For 13 crystals that contain bismuth, the volume per atom and density were calculated with PBEsol using VASP. The results are collected in the following table. The mean atomic mass is obtained from the formula of each compound and is therefore not an outcome of the calculations.

```
crystal         structure  mean atomic mass (u)  volume per atom (Å³)  density (g/cm³)
Au3Bi               Fm-3m                   200                 19.94           16.655
Ba2Ag2BiSb          P-6m2                   137                 31.13            7.300
In4BiSb3            P-43m                   129                 35.46            6.051
AlGaBi2               R3m                   129                 31.86            6.706
RbSrBi               Imm2                   127                 42.28            5.002
Rb5Sr2Bi3          I4/mmm                   123                 46.23            4.416
LiBi                 R-3m                   108                 23.35            7.677
Ga4BiSb3            P-43m                   107                 29.30            6.044
CsKAgBiBr6          F-43m                    97                 34.70            4.634
SnPbBi2O6            Pmm2                    84                 16.70            8.352
CrBiO3               P4mm                    62                 11.80            8.699
NbBiO4           I4_1/amd                    61                 15.54            6.515
La3Sc2Al2BiO12        P-4                    48                 11.82            6.754
```

The highest density in the table belongs to Au3Bi (16.655 g/cm³), whereas the lowest density is found for Rb5Sr2Bi3 (4.416 g/cm³). The density and the volume per atom show a broad tendency to run in opposite directions. Crystals with a higher density mostly have a smaller volume per atom.

The trend does not hold for all pairs. The density of Au3Bi is higher than that of La3Sc2Al2BiO12 (16.655 g/cm³ against 6.754 g/cm³), but its volume per atom is larger (19.94 Å³ against 11.82 Å³). Au3Bi has the larger volume per atom, yet it is denser than La3Sc2Al2BiO12. Its atoms are heavier on average (200 u against 48 u), and that accounts for the difference in density. With a density of 6.706 g/cm³, AlGaBi2 is nearly matched by La3Sc2Al2BiO12 (6.754 g/cm³) in this respect, yet the volume per atom differs markedly, being 31.86 Å³ for AlGaBi2 and 11.82 Å³ for La3Sc2Al2BiO12.